This table holds the mean nearest-neighbour distance, band gap and surface energy of 11 films that contain phosphorus. All values were computed in Quantum ESPRESSO at the LDA level.

\begin{tabular}{lrrrrr}
\hline
crystal & crystal structure & film & mean nearest-neighbour distance (Å) & band gap (eV) & surface energy (J/m²) \\
\hline
NbP(110) & I4\_1md & 8.2 Å & 2.45 & 0.000 & 2.638 \\
RuP4(001) & P-1 & 4.6 Å & 2.21 & 0.000 & 1.762 \\
WP(100) & Pnma & 11.4 Å & 2.43 & 0.000 & 2.648 \\
B2PN(11-20) & R3m & 10.1 Å & 1.63 & 0.000 & 0.759 \\
Al3In2As3P2(11-20) & R3m & 8.1 Å & 2.42 & 1.101 & 0.786 \\
ZnSiAsP(11-20) & R3m & 7.7 Å & 2.24 & 0.489 & 0.828 \\
AlB3As2P2(11-20) & R3m & 6.8 Å & 1.98 & 0.517 & 1.263 \\
Ga3AsP2(100) & I-4m2 & 7.7 Å & 2.33 & 0.922 & 0.913 \\
InP(110) & zinc blende & 6.2 Å & 2.51 & 0.433 & 0.837 \\
P3N5(100) & Imm2 & 6.5 Å & 1.63 & 0.000 & 4.021 \\
InBP2(11-20) & R3m & 7.2 Å & 2.07 & 0.513 & 0.348 \\
\hline
\end{tabular}

The mean nearest-neighbour distances do not follow the surface energies in any clear way in these data.